# Table of substitution energy and maximum gap near the Fermi level for bismuth-doped crystals

Below are 11 bismuth-doped crystals with their substitution energy and maximum gap near the Fermi level. The values come from calculations with rev-vdW-DF2, run in VASP.

\begin{tabular}{lrrrr}
\hline
crystal & crystal structure & defect & substitution energy (eV) & max. gap near the Fermi level (eV) \\
\hline
MoSeS & P-6m2 & Bi-doped, cell of 24 atoms & 5.32 & 0.343 \\
WSeS & P-6m2 & Bi-doped, cell of 24 atoms & 5.23 & 0.487 \\
HfSnS4 & P-3m1 & Bi-doped, cell of 24 atoms & 5.00 & 0.837 \\
GeSiC2 & P-6m2 & Bi-doped, cell of 36 atoms & 3.42 & 0.802 \\
WTe2 & P6\_3/mmc & Bi-doped, cell of 24 atoms & 1.52 & 0.611 \\
Sn2PbO3 & P4/nmm & Bi-doped, cell of 24 atoms & 1.40 & 0.240 \\
WMo3Te4Se4 & P3m1 & Bi-doped, cell of 48 atoms & 1.29 & 0.326 \\
PtSnS4 & P3m1 & Bi-doped, cell of 24 atoms & 1.11 & 0.293 \\
Sn4Se5S3 & Cm & Bi-doped, cell of 24 atoms & 0.93 & 0.302 \\
SnSb2Te2Se2 & R3m & Bi-doped, cell of 28 atoms & 0.60 & 0.241 \\
Ge2Sb2Te5 & P-3m1 & Bi-doped, cell of 36 atoms & 0.28 & 0.203 \\
\hline
\end{tabular}

- The substitution energy is highest for Bi-doped MoSeS (5.32 eV) and lowest for Bi-doped Ge2Sb2Te5 (0.28 eV).
- Where the maximum gap near the Fermi level is larger, the substitution energy is mostly higher as well.
- Bi-doped GeSiC2 and Bi-doped MoSeS go against this. The maximum gap near the Fermi level of Bi-doped GeSiC2 is larger, 0.802 eV against 0.343 eV. Yet its substitution energy is lower, 3.42 eV against 5.32 eV.
- The table can be split by whether the crystals contain tellurium. The 4 that do have a mean substitution energy of 0.92 eV. The others have a mean of 3.20 eV.

The energies are for neutral defects. The reference for exchanged atoms is the pure elements.